Computed gap between filled and empty levels and defect formation energy of selenium vacancies

Each row is one of 13 selenium vacancies. The columns hold gap between filled and empty levels and defect formation energy. The values come from PBE+D3(BJ) calculations run in GPAW.

\begin{tabular}{lrrrr}
\hline
crystal & crystal structure & defect & gap between filled and empty levels (eV) & defect formation energy (eV) \\
\hline
Ga8Se7S & P3m1 & Se vacancy (site 4 of 7), cell of 47 atoms & 0.38 & 2.77 \\
W4TeSe7 & Pm & Se vacancy (site 7 of 7), cell of 23 atoms & 0.42 & 3.36 \\
W2Mo2TeSe7 & Pm & Se vacancy (site 7 of 7), cell of 23 atoms & 0.17 & 3.29 \\
GaTlSeS & P3m1 & Se vacancy (next to 3 Tl), cell of 31 atoms & 0.17 & 1.01 \\
Ga3InSe2S2 & P3m1 & Se vacancy (next to 3 In), cell of 31 atoms & 0.67 & 1.50 \\
Ga2TeSe & R3m & Se vacancy, cell of 27 atoms & 0.14 & 3.17 \\
Ga7InSe7S & P3m1 & Se vacancy (site 4 of 7), cell of 47 atoms & 0.38 & 2.87 \\
Mo4Se3S5 & P3m1 & Se vacancy (site 2 of 3), cell of 35 atoms & 0.00 & 2.75 \\
Bi4Se3 & R-3m & Se vacancy (6-fold site), +0.8\% biaxial strain in the (0001) plane, cell of 27 atoms & 0.00 & 1.54 \\
WMoTeSe3 & P3m1 & Se vacancy (site 3 of 6), cell of 35 atoms & 0.00 & 3.32 \\
Mo4TeSe7 & P3m1 & Se vacancy (site 5 of 7), cell of 35 atoms & 0.00 & 3.09 \\
Ga4Se3S & P3m1 & Se vacancy (site 3 of 3), −2.4\% biaxial strain in the (0001) plane, cell of 31 atoms & 0.44 & 2.45 \\
WMoSe2S2 & P3m1 & Se vacancy (site 4 of 4), cell of 35 atoms & 0.03 & 2.86 \\
\hline
\end{tabular}

The gap between filled and empty levels does not follow the defect formation energy in any clear way here. Compare the Se vacancy in Ga7InSe7S with the Se vacancy in WMoSe2S2. Their defect formation energies nearly match, at 2.87 eV and 2.86 eV. Their gaps between filled and empty levels do not, at 0.38 eV and 0.03 eV.

Only neutral defects are included. The reservoir for exchanged atoms is the pure elements.